Computed surface energy, band gap and ionisation energy of selected films with (110) faces

The table lists the surface energy, band gap and ionisation energy of 6 films with (110) faces, calculated with optB88-vdW in CP2K.

| crystal | crystal structure | film | surface energy (J/m²) | band gap (eV) | ionisation energy (eV) |
|---|---|---|---|---|---|
| YIrC2(110) | Amm2 | 8.5 Å | 1.5 | 0.3 | 3.9 |
| ZnSnAs2(110) | I-42d | 8.3 Å | 0.7 | 0.5 | 4.9 |
| SnS(110) | Pnma | 7.6 Å | 0.5 | 1.2 | 5.2 |
| PtI2(110) | P2_1/c | 10.3 Å | 0.3 | 0.5 | 5.6 |
| CdO(110) | zinc blende | 5.5 Å | 1.0 | 0.8 | 5.8 |
| Ta2O5(110) | Cmmm | 14.9 Å | 0.9 | 2.3 | 6.6 |

Crystals with a larger band gap tend to have a higher ionisation energy as well, though not without exceptions. The tendency does not hold for SnS(110) compared with PtI2(110). With band gap values of 1.2 eV and 0.5 eV, their ionisation energies are 5.2 eV and 5.6 eV, so the ionisation energy of SnS(110) is lower.